On the volume per atom, lattice parameter c and density of crystals of the WC type

vdW-DF-C09 calculations in SIESTA 5.4.2 give the volume per atom, lattice parameter c and density shown below for 11 crystals of the WC type. Unlike the other columns, the mean atomic mass follows from the formula alone.

```
crystal  volume per atom (Å³)  mean atomic mass (u)  c (Å)  density (g/cm³)
WC                       10.4                  97.9   2.84             15.6
MoP                      14.3                  63.5   3.20              7.3
TiTa                     17.4                 114.4   4.82             10.9
MoC                      10.3                  54.0   2.82              8.7
TaC                      11.4                  96.5   2.86             14.1
TaP                      15.6                 106.0   3.33             11.3
NbC                      11.5                  52.5   2.87              7.6
MnCo                     10.1                  56.9   4.23              9.4
RhW                      14.7                 143.4   4.42             16.2
MnRu                     12.0                  78.0   4.53             10.8
WP                       14.5                 107.4   3.21             12.3
```

Where the mean atomic mass is higher, the volume per atom is usually larger too. One case against the tendency is WC versus MoP: mean atomic mass 97.9 u against 63.5 u, but volume per atom 10.4 Å³ against 14.3 Å³, so the volume per atom of WC is smaller. TiTa shows the largest volume per atom here (17.4 Å³), while MnCo shows the smallest (10.1 Å³). For the 4 entries that contain carbon, the mean volume per atom comes to 10.9 Å³, compared with 14.1 Å³ for the rest.